Below, 10 crystals that contain oxygen are listed together with their Debye temperature, minimum optical phonon frequency and maximum zone-centre phonon frequency without LO shift, which were obtained from SevenNet-l3i5 calculations in SevenNet 0.13.0.

\begin{tabular}{lrrr}
\hline
crystal & elastic Debye temperature (K) & min. optical phonon at Γ (cm⁻¹) & max. phonon at Γ, no LO shift (cm⁻¹) \\
\hline
SiGe2SnO8 (Pmmm) & 705.21 & 102.1 & 874 \\
Na3Co3GeO8 (P2/m) & 464.40 & 107.2 & 645 \\
Ba3Nb2SnO9 (Cmmm) & 459.67 & 72.2 & 572 \\
Ti3NbO8 (C222) & 426.28 & 88.6 & 659 \\
BaAlGaO3F2 (P-62c) & 401.67 & -37.3 & 747 \\
GaInCu2O4 (P-3m1) & 381.96 & 46.8 & 692 \\
KNa2AsO4 (I-42m) & 335.46 & 93.1 & 755 \\
Na2TeO4 (Fddd) & 252.41 & 41.7 & 769 \\
Ba2CuO2F (R-3m) & 183.45 & 40.5 & 621 \\
InAgO (P4/mmm) & 162.61 & -175.7 & 218 \\
\hline
\end{tabular}

The Debye temperature ranges from 162.61 K for InAgO to 705.21 K for SiGe2SnO8. Crystals with a higher minimum optical phonon frequency tend to have a higher Debye temperature as well. One exception is given by KNa2AsO4, whose minimum optical phonon frequency (93.1 cm⁻¹) is higher than that of Ba3Nb2SnO9 (72.2 cm⁻¹) while its Debye temperature (335.46 K) is lower than that of Ba3Nb2SnO9 (459.67 K).

In the table of phonon frequencies, imaginary modes are listed as negative numbers. Where such a mode appears, the structure is not stable in the form in which it was computed. It should be kept in mind that the possibility of making all of these crystals is not shown by such calculations. Some of them exist only on paper.